### Crystals that contain copper: density, mean nearest-neighbour distance, maximum zone-centre phonon frequency without LO shift and minimum optical phonon frequency

The table lists density, mean nearest-neighbour distance, maximum zone-centre phonon frequency without LO shift and minimum optical phonon frequency for 8 crystals that contain copper, calculated with PET-OMAD-S in UPET 0.3.1.

```
crystal,density (g/cm³),mean nearest-neighbour distance (Å),"max. phonon at Γ, no LO shift (cm⁻¹)",min. optical phonon at Γ (cm⁻¹)
LaCuAs2 (P4/nmm),7.2,2.7029,200.3,-86
NbCu3Te4 (I-42m),6.2,2.5682,242.3,46
TiCu (Pnma),6.7,2.5411,290.8,35
InCuSn2P4 (I-4),4.9,2.3668,340.0,71
TaNbCu6S8 (P-42m),4.7,2.3158,426.6,44
GaCuC (half-Heusler),7.3,2.2028,270.9,65
CuBS2 (I-42d),4.2,2.0139,650.8,102
Cu2O (R-3m),3.7,1.8182,704.9,91
```

Density ranges from 3.7 g/cm³ for Cu2O to 7.3 g/cm³ for GaCuC. A lower maximum zone-centre phonon frequency without LO shift is mostly found in crystals whose density is higher. TiCu does not fit this trend. Its density is higher than that of NbCu3Te4 (6.7 g/cm³ against 6.2 g/cm³), yet its maximum zone-centre phonon frequency without LO shift is higher (290.8 cm⁻¹ against 242.3 cm⁻¹). A negative frequency in the table marks an imaginary mode. Such a mode means the structure is unstable as given.